Using SevenNet-0 as implemented in SevenNet 0.13.0, the Debye temperature, bulk modulus and mean nearest-neighbour distance were calculated for 11 crystals of space group I-4m2 that contain oxygen. The results are shown below. Unlike the other columns, the mean atomic mass comes straight from the formula and not from the calculations.

<table>
<tr><th>crystal</th><th>elastic Debye temperature (K)</th><th>bulk modulus (GPa)</th><th>mean atomic mass (u)</th><th>mean nearest-neighbour distance (Å)</th></tr>
<tr><td>TaNbB2O8</td><td>737</td><td>246.8</td><td>35.3</td><td>1.58</td></tr>
<tr><td>Zr2SiGeO8</td><td>601</td><td>192.8</td><td>34.3</td><td>1.78</td></tr>
<tr><td>Ti2SiGeO8</td><td>597</td><td>227.5</td><td>27.0</td><td>1.75</td></tr>
<tr><td>YScP2O8</td><td>582</td><td>138.1</td><td>27.0</td><td>1.67</td></tr>
<tr><td>ZrSiGeSnO8</td><td>574</td><td>187.0</td><td>36.6</td><td>1.78</td></tr>
<tr><td>ZrHfSiGeO8</td><td>559</td><td>200.0</td><td>41.5</td><td>1.78</td></tr>
<tr><td>Hf2SiGeO8</td><td>525</td><td>205.7</td><td>48.8</td><td>1.77</td></tr>
<tr><td>YTaSiGeO8</td><td>501</td><td>181.9</td><td>41.5</td><td>1.79</td></tr>
<tr><td>LiHfFeO4</td><td>441</td><td>132.4</td><td>43.6</td><td>2.06</td></tr>
<tr><td>MgZn4O5</td><td>406</td><td>126.0</td><td>36.6</td><td>2.00</td></tr>
<tr><td>TiTaO4</td><td>340</td><td>145.6</td><td>48.8</td><td>2.00</td></tr>
</table>

In this set, no crystal has a Debye temperature above that of TaNbB2O8 (737 K), and none has one below that of TiTaO4 (340 K). On the whole, the Debye temperature decreases as the mean nearest-neighbour distance increases. Check Zr2SiGeO8 and YScP2O8 for yourself. Zr2SiGeO8 has the larger mean nearest-neighbour distance (1.78 Å, against 1.67 Å for YScP2O8), yet its Debye temperature (601 K) is higher than that of YScP2O8 (582 K). The series Ti2SiGeO8 597 K, Zr2SiGeO8 601 K, Hf2SiGeO8 525 K shows that the Debye temperature need not vary steadily down a group.